## Mean nearest-neighbour distance and formation energy of crystals that contain yttrium

The mean nearest-neighbour distance and formation energy reported here for 13 crystals that contain yttrium are calculated values. I obtained them with HSE06, as implemented in VASP, and list them in the table. The mean atomic mass column requires no calculation, as it is determined by the formula of each crystal.

\begin{tabular}{lrrr}
\hline
crystal & mean atomic mass (u) & mean nearest-neighbour distance (Å) & formation energy (eV/atom) \\
\hline
LaYSi2O7 (C2/m) & 36.00 & 1.7513 & -3.41 \\
LaYSi2O7 (C2/c) & 36.00 & 1.7500 & -3.39 \\
LaYAl2O6 (P-3m1) & 37.78 & 1.9407 & -3.31 \\
YAl2InN4 (P2/m) & 39.21 & 2.1370 & -0.92 \\
Y2AlCu3O6 (C2/m) & 40.95 & 1.9160 & -2.39 \\
YScAlInN4 (P2/m) & 41.46 & 2.1985 & -1.16 \\
Y2O3 (P-3m1) & 45.16 & 2.2634 & -3.73 \\
LaYGa2O6 (R32) & 46.33 & 2.0367 & -2.83 \\
YCuS2 (R-3m) & 54.14 & 2.2894 & -1.56 \\
Y2Cu3BiO6 (C2/m) & 56.12 & 1.9477 & -2.02 \\
YCu3Bi2O6 (C2/m) & 66.12 & 1.9559 & -1.43 \\
LuYN2 (P-3m1) & 72.97 & 2.4098 & -1.91 \\
SrYPb6 (Fm-3m) & 177.47 & 3.4800 & -0.38 \\
\hline
\end{tabular}

The calculated mean nearest-neighbour distance is smallest for LaYSi2O7 (C2/c), with 1.7500 Å, and largest for SrYPb6, with 3.4800 Å. On the whole, the mean atomic mass rises with the mean nearest-neighbour distance: where the mean nearest-neighbour distance is larger, the mean atomic mass is mostly higher too. I find a departure from this tendency in YScAlInN4 and Y2Cu3BiO6. The mean nearest-neighbour distance is 2.1985 Å for YScAlInN4 and 1.9477 Å for Y2Cu3BiO6, so it is larger for YScAlInN4, yet the mean atomic mass of YScAlInN4, 41.46 u, is lower than the 56.12 u of Y2Cu3BiO6.

The calculations do not indicate which of these crystals can be synthesized, and some of them are purely hypothetical.